Listed below are the band gaps of 10 crystals that contain germanium, as calculated with HSE06 in VASP 6.6.1. The crystal structures had been relaxed with PBEsol before these calculations. Unlike the other columns, the mean atomic mass is simply worked out from the formula.

```
crystal        structure  band gap (eV)  mean atomic mass (u)
SiGeSn2O8             Pm            3.3                 38.84
HfSiGeO6              P2            6.2                 41.69
BeGeAsP       I2_12_12_1            1.4                 46.88
Si3Ge4Sn            Pmm2            0.8                 61.69
MgGeAs2            I-42d            1.5                 61.69
CdGeP2                Cm            0.0                 61.75
SiGe4               R-3m            1.1                 63.72
Sr4Ca4GeSn3           Pm            0.6                 78.30
Ge3Sb2Te3Se3        C2/m            0.0                 98.28
GeSnTe2           P4/mmm            0.0                111.63
```

If you take only the 4 crystals that contain silicon, the mean band gap is 2.9 eV, compared with 0.6 eV for the rest. The band gap and the mean atomic mass tend to move in opposite directions: where the band gap is larger, the mean atomic mass is usually lower. Sr4Ca4GeSn3 and CdGeP2 go against this tendency. With a band gap of 0.6 eV, Sr4Ca4GeSn3 is above CdGeP2 (0.0 eV), while the mean atomic mass of Sr4Ca4GeSn3, 78.30 u, is higher than that of CdGeP2, 61.75 u.

Bear in mind that some of these crystals exist only on paper, and calculations like these don't show which ones can be made.